## Arsenic-doped crystals that contain selenium, calculated maximum gap near the Fermi level, distance to the site's neighbours and change in volume per atom

The table lists the maximum gap near the Fermi level, distance to the site's neighbours and change in volume per atom of 11 arsenic-doped crystals that contain selenium, calculated with rev-vdW-DF2 in VASP 6.6.1.

| crystal | crystal structure | defect | max. gap near the Fermi level (eV) | mean distance to neighbours (Å) | change in volume (%) |
|---|---|---|---|---|---|
| SiSe2 | Ibam | As-doped, cell of 36 atoms | 0.8 | 2.3701 | −0.461 |
| Ga2SeS | R3m | As-doped, cell of 32 atoms | 0.7 | 2.4225 | −0.254 |
| WMoSe3S | P3m1 | As-doped, cell of 24 atoms | 0.5 | 2.5450 | 0.007 |
| W2SeS3 | Cm | As-doped, cell of 36 atoms | 0.8 | 2.5472 | −0.242 |
| W4Se5S3 | P3m1 | As-doped, cell of 36 atoms | 0.5 | 2.5490 | −0.512 |
| W4TeSe4S3 | P3m1 | As-doped, cell of 36 atoms | 0.3 | 2.5492 | −0.275 |
| Mo2TeSeS2 | P3m1 | As-doped, cell of 24 atoms | 0.2 | 2.5583 | −1.086 |
| W2Se3S | P3m1 | As-doped, cell of 24 atoms | 0.8 | 2.5620 | −0.652 |
| WMo3Te5Se3 | P3m1 | As-doped, cell of 36 atoms | 0.5 | 2.5703 | −1.297 |
| WTeSe | Pnnm | As-doped, cell of 24 atoms | 0.7 | 2.5742 | −1.847 |
| SnBiSbSe4 | R3m | As-doped, cell of 28 atoms | 0.2 | 2.9777 | −1.699 |

Change in volume per atom: maximum 0.007 % (As-doped WMoSe3S), minimum −1.847 % (As-doped WTeSe). Crystals with a larger change in volume per atom mostly have a smaller distance to the site's neighbours. An exception: the change in volume per atom of As-doped W2SeS3 is larger than that of As-doped SiSe2 (−0.242 % against −0.461 %), but its distance to the site's neighbours is larger (2.5472 Å against 2.3701 Å). Mean change in volume per atom: −0.431 % for the 7 crystals that contain sulfur, −1.326 % for the rest.